## Calculated mean nearest-neighbour distance, density of states near the Fermi level and density for crystals that contain germanium

This table holds calculated values of the mean nearest-neighbour distance, density of states near the Fermi level and density for 10 crystals that contain germanium. The calculations were done in CP2K at the PBE level. The mean atomic mass is simply worked out from the formula, so it is not a result of the calculations.

| crystal | structure | mean nearest-neighbour distance (Å) | DOS within 0.2 eV of the Fermi level (states/eV per atom) | mean atomic mass (u) | density (g/cm³) |
|---|---|---|---|---|---|
| GeSb2P2I2 | R3m | 2.852 | 0.59 | 90 | 5.35 |
| Ge3C | Pmn2_1 | 2.054 | 0.07 | 57 | 5.39 |
| Ti2GeC | P6_3/mmc | 2.284 | 0.42 | 45 | 5.54 |
| HfTi3Si3Ge | Pm | 2.544 | 0.31 | 60 | 6.25 |
| GeSn | Fmmm | 2.755 | 0.41 | 96 | 6.43 |
| LaMn2Ge2 | I4/mmm | 2.609 | 0.66 | 79 | 7.04 |
| VCoGe | P6_3/mmc | 2.445 | 1.10 | 61 | 8.00 |
| ScTaGe2Te2 | P4mm | 2.852 | 0.25 | 104 | 8.13 |
| GaCu6Ge | Pmm2 | 2.613 | 0.29 | 65 | 8.42 |
| AuRhGe2 | Pmn2_1 | 2.523 | 0.31 | 111 | 10.73 |

In this table, the density and the density of states near the Fermi level show no clear relation to each other. For the density of states near the Fermi level, the two extremes are VCoGe, at 1.10 states/eV per atom, and Ge3C, at 0.07 states/eV per atom.

As a rule, PBE overestimates volumes a little, so the resulting densities are a little too low.